Calculated Drude plasma energy, maximum zone-centre phonon frequency without LO shift and c-axis product of resistivity and mean free path of crystals that contain hafnium

The table below lists Drude plasma energy, maximum zone-centre phonon frequency without LO shift and c-axis product of resistivity and mean free path for 16 crystals that contain hafnium. All values were calculated with PBE in VASP 6.6.1.

| crystal | structure | Drude plasma energy (eV) | max. phonon at Γ, no LO shift (cm⁻¹) | c-axis product of resistivity and mean free path (×10⁻¹⁶ Ω m²) |
|---|---|---|---|---|
| Hf2TiC3 | I4/mmm | 3.2 | 690.4 | 28.70 |
| HfTi2C3 | I4/mmm | 3.0 | 662.9 | 27.34 |
| Hf2TiC3 | P-3m1 | 3.6 | 670.9 | 23.98 |
| HfTi2C3 | P-3m1 | 3.6 | 680.1 | 22.34 |
| HfH2 | I4/mmm | 4.0 | 1372.2 | 17.88 |
| ZrHf | WC type | 3.8 | 124.8 | 14.07 |
| Hf2TaC3 | I4/mmm | 5.5 | 644.3 | 12.48 |
| HfPtRuSi2 | I-4m2 | 4.9 | 557.9 | 9.70 |
| HfNbC2 | P4/mmm | 6.0 | 612.0 | 8.95 |
| HfTa2C3 | I4/mmm | 6.7 | 638.1 | 8.74 |
| HfMo2Si2 | I4/mmm | 5.4 | 520.5 | 8.65 |
| HfTiB2 | R-3m | 6.0 | 509.9 | 8.38 |
| HfTiCN | P3m1 | 4.2 | 704.8 | 7.58 |
| ZrHfN2 | P-6m2 | 4.9 | 631.3 | 6.77 |
| ZrHfN2 | P4/mmm | 8.9 | 501.4 | 6.68 |
| HfTiN2 | P4/mmm | 7.7 | 548.0 | 6.32 |

The Drude plasma energy and the c-axis product of resistivity and mean free path broadly move in opposite directions: where the Drude plasma energy is higher, the c-axis product of resistivity and mean free path is mostly smaller. Compare Hf2TaC3 and HfTiCN: the Drude plasma energy is higher for Hf2TaC3 (5.5 eV against 4.2 eV), while the c-axis product of resistivity and mean free path of Hf2TaC3 is larger (12.48 ×10⁻¹⁶ Ω m² against 7.58 ×10⁻¹⁶ Ω m²). For the 4 crystals that contain nitrogen, the c-axis product of resistivity and mean free path averages 6.84 ×10⁻¹⁶ Ω m². The other crystals average 15.93 ×10⁻¹⁶ Ω m². Among these crystals, Hf2TiC3 (I4/mmm) has the largest c-axis product of resistivity and mean free path (28.70 ×10⁻¹⁶ Ω m²) and HfTiN2 the smallest (6.32 ×10⁻¹⁶ Ω m²).